Computed minimum direct gaps for crystals of space group I-42d

In GPAW, with PBE, the minimum direct gaps were calculated for 11 crystals of space group I-42d, and the table reports the results. Structures used here come from an earlier relaxation with PBEsol. The mean atomic mass is not a calculated result but follows from the formula.

| crystal | minimum direct gap (eV) | mean atomic mass (u) |
|---|---|---|
| SiO2 | 6.652 | 20.03 |
| MgSiN2 | 3.700 | 20.10 |
| SiS2 | 3.343 | 30.74 |
| ZnBeO2 | 2.793 | 26.60 |
| SiSe2 | 2.646 | 62.01 |
| LiAlTe2 | 2.613 | 72.28 |
| MgZnO2 | 2.050 | 30.42 |
| InAlN2 | 1.507 | 42.45 |
| SiTe2 | 1.502 | 94.43 |
| MgGeP2 | 1.426 | 39.72 |
| CdGeP2 | 0.892 | 61.75 |

In general, a higher mean atomic mass goes with a smaller minimum direct gap in this table. The tendency does not hold for LiAlTe2 and MgGeP2. Of the two, LiAlTe2 has the higher mean atomic mass (72.28 u against 39.72 u), while its minimum direct gap is larger: 2.613 eV against 1.426 eV. Also at odds with the tendency are SiSe2 and MgZnO2. With 62.01 u against 30.42 u, SiSe2 has the higher mean atomic mass, while its minimum direct gap is larger (2.646 eV compared with 2.050 eV for MgZnO2). Along the series SiO2 6.652 eV, SiS2 3.343 eV, SiSe2 2.646 eV, SiTe2 1.502 eV, where one element moves down its group, the minimum direct gap falls at each step. Among these crystals, SiO2 has the largest minimum direct gap, at 6.652 eV, while CdGeP2 has the smallest, at 0.892 eV.